Here are 10 crystals that contain nitrogen together with their bulk modulus and Young's modulus. These values are calculated, not measured: the method is r2SCAN, and the program is the unnamed code.

```
crystal,structure,bulk modulus (GPa),Young's modulus (GPa)
LaN,wurtzite,88.8,58.16
TaSN,P4/nmm,221.7,211.77
InAlN2,P-4m2,172.9,218.75
Zr3HfN4,Cmmm,266.4,396.84
Ga2InN3,P-3m1,218.8,317.60
Sc2InN3,I4/mmm,202.5,335.77
Hf3N4,I-43d,148.9,89.52
InN,NiAs type,172.8,131.23
Sc3AlN4,C2/m,221.1,386.63
WMo3N4,P-6m2,372.5,585.41
```

Reading down the Young's modulus column, WMo3N4 has the highest value at 585.41 GPa, and LaN has the lowest at 58.16 GPa. As a rule, bulk modulus and Young's modulus move together in this table. A higher bulk modulus tends to come with a higher Young's modulus, though not in every case. A departure from this is found for TaSN and Sc2InN3. Although the bulk modulus of TaSN is higher (221.7 GPa versus 202.5 GPa), its Young's modulus is lower (211.77 GPa versus 335.77 GPa).